We computed minimum direct gaps with PBEsol in GPAW for 14 crystals of space group R3m, and the table gives the results. For the structures, we relied on a prior relaxation with LDA. Unlike the other columns, the mean atomic mass needs no calculation, since the formula fixes it.

| crystal | mean atomic mass (u) | minimum direct gap (eV) |
|---|---|---|
| MgHgSe2 | 95.71 | 0.331 |
| InCuPI | 84.06 | 0.562 |
| CaPt3PbO8 | 73.89 | 0.670 |
| InAlN2 | 42.45 | 0.890 |
| ScNbCo2Bi2 | 112.28 | 1.147 |
| ScNbCo2Sb2 | 83.21 | 1.218 |
| MgPbS2 | 73.91 | 1.625 |
| Mg3CdSe3S | 56.79 | 2.063 |
| ZrTiPb2O6 | 64.95 | 2.673 |
| Be3CdSe3S | 51.05 | 2.699 |
| ZrSnPb2O6 | 72.03 | 2.910 |
| Si3SnO8 | 27.58 | 3.339 |
| ZrSi3O8 | 25.29 | 4.638 |
| Si3GeO8 | 23.74 | 4.909 |

Looking at the minimum direct gap, Si3GeO8 sits at the top with 4.909 eV, while MgHgSe2 is at the bottom with 0.331 eV. The mean atomic mass and the minimum direct gap tend to move in opposite directions: where the mean atomic mass is higher, the minimum direct gap is mostly smaller. The tendency does not hold for ZrSnPb2O6 and InAlN2. The mean atomic mass is 72.03 u for ZrSnPb2O6 and 42.45 u for InAlN2, while the minimum direct gap is 2.910 eV and 0.890 eV respectively, so the minimum direct gap of ZrSnPb2O6 is larger. Averaged over the 3 crystals that contain silicon, the minimum direct gap is 4.295 eV, compared with 1.526 eV for the rest.